## Crystals of space group P6/mmm: Debye temperature and elastic constant C12

The table below contains 16 crystals of space group P6/mmm. For each of them it gives the Debye temperature and elastic constant C12, which were calculated with SevenNet-l3i5 using SevenNet 0.13.0.

| crystal | elastic Debye temperature (K) | C12 (GPa) |
|---|---|---|
| Ni3AuSn2 | 250.69 | 112.8 |
| ZrRh3B2 | 388.35 | 171.6 |
| LaCo3Si2 | 416.90 | 101.0 |
| TiAl6Co6 | 505.37 | 130.8 |
| LaFe3Si2 | 351.15 | 124.7 |
| Ni3Sn2Sb | 242.94 | 96.7 |
| ZrIr3B2 | 327.74 | 202.2 |
| Ni3CuSn2 | 277.08 | 109.4 |
| TiCo6Si6 | 553.98 | 130.2 |
| FePdSn2 | 224.00 | 95.5 |
| HfB2 | 577.59 | 174.8 |
| MnB2 | 561.03 | 299.4 |
| ZrRu3B2 | 437.97 | 200.8 |
| SrHfCu10 | 282.50 | 87.2 |
| InNi3Sn2 | 264.07 | 94.8 |
| TiB2 | 1018.09 | 154.7 |

TiB2 has the highest Debye temperature in this set, 1018.09 K, while FePdSn2 has the lowest, 224.00 K. Looking at the elastic constant C12 and the Debye temperature side by side, the two tend to rise together.

ZrIr3B2 and TiCo6Si6 go against this tendency. The elastic constant C12 of ZrIr3B2 (202.2 GPa) is higher than that of TiCo6Si6 (130.2 GPa), yet its Debye temperature (327.74 K) is lower than the Debye temperature of TiCo6Si6 (553.98 K). Averaged over the 3 crystals that contain titanium, the Debye temperature is 692.48 K. For the remaining crystals the mean is 354.00 K.